The table lists formation energy, density and lattice parameter a for 9 crystals of space group Pmmm that contain nickel, calculated with SevenNet-0 in SevenNet. The mean atomic mass is not a calculated result. It follows from the chemical formula.

```
crystal     mean atomic mass (u)  formation energy (eV/atom)  density (g/cm³)  a (Å)
FeNi3                       58.0                     -0.0417            8.812   2.49
Co2NiPt                     92.9                     -0.0145           12.709   2.62
Ni3Pd                       70.6                      0.0685            9.730   2.63
MnFe2Ni                     56.3                      0.0346            7.918   2.85
MnFeCoNi5                   57.9                     -0.0278            8.655   3.64
NiCuPdSn                    86.8                     -0.2582            9.857   3.83
NiCuPd4Sn2                  98.2                     -0.3766           10.442   3.89
NiAuPd4Sn2                 114.8                     -0.3663           11.604   3.90
NiAgPd4Sn2                 103.7                     -0.3426           10.506   3.90
```

For the 4 entries that contain tin, the mean lattice parameter a is 3.88 Å, compared with 2.85 Å for all other entries. A larger lattice parameter a mostly goes with a lower formation energy in this set. Against the trend, MnFe2Ni, although its lattice parameter a (2.85 Å) is larger than that of FeNi3 (2.49 Å), has a formation energy of 0.0346 eV/atom, which is higher than the -0.0417 eV/atom of FeNi3.